I've put the density and mean nearest-neighbour distance of 15 crystals that contain titanium into the table below. The figures come from PET-OMAD-S calculations run in UPET. Unlike the other values, the mean atomic mass does not depend on the calculations, only on the formula.

```
crystal              density (g/cm³)  mean atomic mass (u)  mean nearest-neighbour distance (Å)
Ti4PdPt3SiSn3 (R3m)            9.412                 105.6                                2.579
Ti3Zn4W3 (Amm2)               10.767                  95.7                                2.458
TiMo (Cmmm)                    7.769                  71.9                                2.653
ZrTiGe2 (P-6m2)                6.418                  71.1                                2.617
HfTiSi2 (Pmc2_1)               7.466                  70.6                                2.515
Ti2Al3RhRu4 (P4mm)             8.384                  68.4                                2.583
Ti4CdSnC2 (P-6m2)              6.372                  55.8                                2.326
ZrHfTi2Si8 (Cm)                5.441                  49.2                                2.524
TiTaAl8 (P2/m)                 4.522                  44.5                                2.789
ZrTiN2 (P3m1)                  6.583                  41.8                                2.174
BaSrTi2O6 (P4/mmm)             5.689                  41.7                                2.117
Ti3Nb2CN4 (R3m)                6.668                  39.7                                2.134
TiAl6Mo (C2/m)                 4.204                  38.2                                2.671
ZrTi3O8 (Pm)                   2.868                  30.2                                1.855
TiAl2B6 (R-3m)                 3.646                  18.5                                1.939
```

If you compare two crystals, the one with the higher density usually has the higher mean atomic mass as well. Ti3Nb2CN4 has a higher density than ZrHfTi2Si8 (6.668 g/cm³ against 5.441 g/cm³), but its mean atomic mass, 39.7 u, is lower than that of ZrHfTi2Si8, 49.2 u. ZrHfTi2Si8 has heavier atoms than Ti3Nb2CN4 and yet is less dense. That is entirely down to the space they occupy, a volume per atom of 15.0 Å³ against 9.9 Å³. Likewise, Ti2Al3RhRu4 has a density of 8.384 g/cm³ and ZrTiGe2 one of 6.418 g/cm³, so the density of Ti2Al3RhRu4 is higher. Even so, the mean atomic mass of Ti2Al3RhRu4 (68.4 u) is lower than that of ZrTiGe2 (71.1 u). You might expect ZrTiGe2 to be denser than Ti2Al3RhRu4, given its heavier atoms. It isn't, because they are spread out more (18.4 Å³ per atom against 13.5 Å³). The density is highest for Ti3Zn4W3, at 10.767 g/cm³, and lowest for ZrTi3O8, at 2.868 g/cm³.